## Point defects in crystals that contain oxygen: gap between filled and empty levels and maximum atomic spin moment

We calculated the gap between filled and empty levels and maximum atomic spin moment of 16 point defects in crystals that contain oxygen with HSE06@PBE, using GPAW 26.7.0, and collected the results in the table below. The crystal structures used here had been relaxed beforehand with r2SCAN.

```
crystal    crystal structure                                      defect  gap between filled and empty levels (eV)  max. spin moment of an atom (μB)
KLiTa2O6                  R3  Ta vacancy (site 1 of 2), cell of 29 atoms                                     2.370                              0.67
NaNO2                   Imm2                   F-doped, cell of 32 atoms                                     2.986                              0.27
CaSeO4                I4_1/a                   H-doped, cell of 24 atoms                                     2.171                              0.15
SiGe3O8                   C2                  Sb-doped, cell of 24 atoms                                     1.621                              0.19
Ta3NbN4O4                 Cm                  Mo-doped, cell of 48 atoms                                     1.529                              0.72
KNbO3                   Amm2                Nb vacancy, cell of 29 atoms                                     2.770                              0.24
YAlO3                    R32                                     16.7% N                                     1.880                              0.25
Li3PO4                Pmn2_1                   F-doped, cell of 32 atoms                                     2.776                              0.27
NaLaW2O8                 I-4   W vacancy (site 1 of 2), cell of 23 atoms                                     2.207                              0.31
AlBO3                   R-3c                  Si-doped, cell of 40 atoms                                     2.307                              0.32
YTaGe2O8               I-4m2  Ge vacancy (site 2 of 2), cell of 35 atoms                                     1.999                              0.45
In2Ge2O7                C2/m                   N-doped, cell of 33 atoms                                     2.993                              0.30
Ta2O5                   C2/m                                    12.5% Sn                                     2.968                              0.32
Zr3HfO8                 Pmm2                                     12.5% N                                     2.549                              0.27
Ge3SnO8                 Cmmm                   N-doped, cell of 24 atoms                                     2.740                              0.29
NbSbO4                Pna2_1           Nb interstitial, cell of 49 atoms                                     1.091                              0.44
```

The maximum atomic spin moment and the gap between filled and empty levels appear unrelated in this table, at least in any clear way.